## Density and volume per atom across crystals that contain silicon

We calculate the density and volume per atom of 17 crystals that contain silicon with PBEsol, running VASP 6.6.1, and collect the results in this table. The calculations do not produce the mean atomic mass. We compute it from the formula.

| crystal | structure | density (g/cm³) | volume per atom (Å³) | mean atomic mass (u) |
|---|---|---|---|---|
| Hf2SiGeO8 | Fmm2 | 3.3 | 24.61 | 48.8 |
| Y3SiF5 | P-62m | 4.2 | 17.14 | 43.3 |
| CoNi3Si4 | Pmc2_1 | 6.2 | 11.72 | 43.4 |
| Nb2SiO | Imm2 | 7.0 | 13.55 | 57.5 |
| Ta3NbSi4C8 | I-4m2 | 7.2 | 12.24 | 52.8 |
| CeMo2Si2C | P4/mmm | 7.2 | 15.45 | 66.7 |
| VCo2MoSi2 | Pmn2_1 | 7.4 | 11.98 | 53.5 |
| CoPt2Si6 | I4/mmm | 7.8 | 14.67 | 68.6 |
| ZrHfSi2Ge2 | F222 | 7.8 | 16.69 | 78.5 |
| Hf2SiGe3N8 | R-3m | 7.9 | 10.75 | 51.1 |
| WMoSi4 | Cmme | 8.1 | 13.33 | 65.4 |
| Hf2SiN4 | spinel | 9.2 | 11.38 | 63.0 |
| Co2Pd2SiGe | P3m1 | 9.4 | 12.71 | 71.9 |
| PdPtSi2 | Pm | 10.1 | 14.73 | 89.4 |
| PdPt3Si4 | Pmc2_1 | 11.3 | 14.81 | 100.5 |
| NiIr2SiGe2 | P3m1 | 12.1 | 14.07 | 102.7 |
| Pt2Si | antifluorite | 15.2 | 15.26 | 139.4 |

The volume per atom ranges from 10.75 Å³ for Hf2SiGe3N8 to 24.61 Å³ for Hf2SiGeO8. The volume per atom varies without any clear dependence on the mean atomic mass.